For this report I calculated the densities of states near the Fermi level of 13 crystals that contain indium, using PBE+D3(BJ) in GPAW, and the results are gathered in the table below. The mean atomic mass in the table is not a calculated result, as it follows directly from the chemical formula.

| crystal | structure | DOS within 0.2 eV of the Fermi level (states/eV per atom) | mean atomic mass (u) |
|---|---|---|---|
| Al2In2Te3Se3 | Pm | 0.093 | 90 |
| InSbSe3 | C2/m | 0.195 | 95 |
| InCuCl2F2 | P4mm | 0.221 | 48 |
| AlInO2 | P4/mmm | 0.244 | 43 |
| InHgSeS | P-6m2 | 0.265 | 107 |
| LuInCu2 | Heusler | 0.329 | 104 |
| In4Te4SeS | C2/m | 0.335 | 108 |
| In2SeS2 | P-3m1 | 0.340 | 75 |
| In4P3Cl3 | P-1 | 0.348 | 66 |
| In2Cu | I4/mmm | 0.354 | 98 |
| Al2GaInSe6 | P-3m1 | 0.360 | 71 |
| InAuAsCl | P3m1 | 0.442 | 106 |
| In2O | Pn-3m | 0.507 | 82 |

I could not find a clear connection between the density of states near the Fermi level and the mean atomic mass in these results. If the table is split into the 3 crystals that contain aluminium and the remainder, the mean density of states near the Fermi level is 0.232 states/eV per atom for the first group and 0.334 states/eV per atom for the second.